The density, mean nearest-neighbour distance and band gap of crystals of space group R3m

For 13 crystals of space group R3m, the density, mean nearest-neighbour distance and band gap listed in the table are results of calculations carried out with GPAW at the LDA level. Unlike the other columns, the mean atomic mass needs no calculation. The formula gives it.

| crystal | density (g/cm³) | mean atomic mass (u) | mean nearest-neighbour distance (Å) | band gap (eV) |
|---|---|---|---|---|
| NaCNO | 2.1 | 16.3 | 1.4879 | 4.3 |
| Al2PN | 2.8 | 24.7 | 2.0140 | 0.0 |
| Ga2O3 | 6.0 | 37.5 | 1.9463 | 1.8 |
| SrZrO3 | 5.5 | 45.4 | 2.1326 | 3.5 |
| BaTiO3 | 6.3 | 46.6 | 2.0625 | 2.1 |
| VCu3SeS3 | 4.7 | 52.1 | 2.2239 | 0.9 |
| ZnCdO2 | 6.6 | 52.4 | 1.9805 | 0.0 |
| Li2Zn2GaSb | 5.3 | 56.0 | 2.6203 | 0.0 |
| CdZnS2 | 4.8 | 60.5 | 2.3397 | 1.2 |
| AlAgSeS | 4.6 | 61.5 | 2.2992 | 0.0 |
| MgZnSe2 | 4.4 | 61.9 | 2.4400 | 1.6 |
| Al2BiAs | 5.3 | 84.5 | 2.5179 | 0.0 |
| NbAg3Te3S | 6.2 | 103.9 | 2.4966 | 0.9 |

In this set, Li2Zn2GaSb has the largest mean nearest-neighbour distance: 2.6203 Å. NaCNO lies at the other end, with 1.4879 Å. The mean nearest-neighbour distance and the mean atomic mass tend to rise together in this table. A crystal with a larger mean nearest-neighbour distance will most often have a higher mean atomic mass. A few may break the pattern. Not every pair follows the trend. For SrZrO3 the mean nearest-neighbour distance is 2.1326 Å and the mean atomic mass is 45.4 u. For ZnCdO2 they are 1.9805 Å and 52.4 u. So SrZrO3 has the larger mean nearest-neighbour distance, but its mean atomic mass is lower. We see the same kind of exception for Li2Zn2GaSb and MgZnSe2. The mean nearest-neighbour distance is larger for Li2Zn2GaSb (2.6203 Å) than for MgZnSe2 (2.4400 Å). The mean atomic mass does not follow. It is lower for Li2Zn2GaSb (56.0 u) than for MgZnSe2 (61.9 u).